# Band gap, density and volume per atom for a set of crystals of three elements

The band gap, density and volume per atom in the following table were computed in SIESTA with vdW-DF-cx, for 8 crystals of three elements. I added the mean atomic mass for comparison. It comes from the formula, not from the calculations.

\begin{tabular}{lrrrrr}
\hline
crystal & structure & mean atomic mass (u) & band gap (eV) & density (g/cm³) & volume per atom (Å³) \\
\hline
Pb3SeO2 & I4/mmm & 122.09 & 0.000 & 9.142 & 22.2 \\
Mn4Te3Se & P4mm & 85.19 & 0.000 & 6.877 & 20.6 \\
Cu2AgSn & P3m1 & 88.42 & 0.000 & 8.813 & 16.7 \\
YRu3Si2 & P6/mmm & 74.71 & 0.000 & 7.761 & 16.0 \\
CaZn2Cu3 & Cmmm & 60.25 & 0.000 & 6.441 & 15.5 \\
GaAgO2 & Cmmm & 52.40 & 0.000 & 5.913 & 14.7 \\
InCuO2 & P6\_3/mmc & 52.59 & 0.230 & 6.224 & 14.0 \\
MgGeO3 & Cmcm & 28.99 & 2.271 & 5.073 & 9.5 \\
\hline
\end{tabular}

As a rule, a larger volume per atom goes with a higher mean atomic mass in this table, with some exceptions. Mn4Te3Se and Cu2AgSn go against this. The volume per atom of Mn4Te3Se is larger (20.6 Å³ against 16.7 Å³), but its mean atomic mass is lower than that of Cu2AgSn (85.19 u against 88.42 u). The volume per atom ranges from 9.5 Å³ for MgGeO3 to 22.2 Å³ for Pb3SeO2.